## Change in volume per atom and distance to the site's neighbours for a set of antimony-doped crystals

Listed are 12 antimony-doped crystals and their change in volume per atom and distance to the site's neighbours. The calculations used PET-OMAD-S and were carried out in UPET.

```
crystal     crystal structure                                                                defect  change in volume (%)  mean distance to neighbours (Å)
SnPbSeS                   R3m                                            Sb-doped, cell of 28 atoms                 −0.56                             2.85
CdTe              zinc blende                                            Sb-doped, cell of 32 atoms                 −0.10                             2.73
Ge11Sn5                  Pmm2                                            Sb-doped, cell of 32 atoms                  0.53                             2.69
SiGe4Sn                  P3m1                                            Sb-doped, cell of 24 atoms                  0.55                             2.64
ZnCdSeS                  P3m1  Sb-doped, −1.5% biaxial strain in the (0001) plane, cell of 36 atoms                  1.11                             2.65
Mg5CdTe6                   C2                                            Sb-doped, cell of 36 atoms                  1.13                             3.03
TaNbAsP                  Imm2                                            Sb-doped, cell of 36 atoms                  1.23                             2.69
Cd3HgSe2S2               Pmm2                                            Sb-doped, cell of 32 atoms                  1.92                             2.69
Si2GeC                     Cm                                            Sb-doped, cell of 32 atoms                  1.98                             2.49
SiGe3                  P6_3mc                                            Sb-doped, cell of 32 atoms                  2.18                             2.63
Co3NiSi8                Pm-3m                                            Sb-doped, cell of 24 atoms                  3.44                             2.41
GeSnO4                   Cmmm                                            Sb-doped, cell of 24 atoms                  4.02                             2.03
```

The distance to the site's neighbours mostly runs against the change in volume per atom. A larger change in volume per atom usually comes with a smaller distance to the site's neighbours. Not every crystal fits. Sb-doped Mg5CdTe6 has the larger change in volume per atom (1.13 %, against 0.53 % for Sb-doped Ge11Sn5) but the larger distance to the site's neighbours (3.03 Å, against 2.69 Å). Sb-doped TaNbAsP and Sb-doped SiGe4Sn also go against the tendency. Sb-doped TaNbAsP has the larger change in volume per atom (1.23 % against 0.55 %), yet its distance to the site's neighbours is larger than that of Sb-doped SiGe4Sn: 2.69 Å against 2.64 Å. The change in volume per atom is largest for Sb-doped GeSnO4, at 4.02 %, and smallest for Sb-doped SnPbSeS, at −0.56 %.